Below are the calculated formation energy and density of states near the Fermi level of 7 crystals of space group P3m1. All values were obtained with PBE in Quantum ESPRESSO.

| crystal | formation energy (eV/atom) | DOS within 0.2 eV of the Fermi level (states/eV per atom) |
|---|---|---|
| AlCu | −0.06 | 0.3 |
| Cu4SeS3 | −0.17 | 0.8 |
| Si2GeSn | 0.14 | 0.2 |
| InAgAuPd3 | −0.30 | 0.4 |
| InB3N4 | −0.24 | 0.1 |
| AlInSb2N4 | 0.22 | 0.4 |
| Nb3W2Mo | −0.06 | 0.6 |

The highest formation energy in the table belongs to AlInSb2N4, at 0.22 eV/atom. The lowest formation energy belongs to InAgAuPd3, at −0.30 eV/atom. The density of states near the Fermi level varies without clear dependence on the formation energy in this table.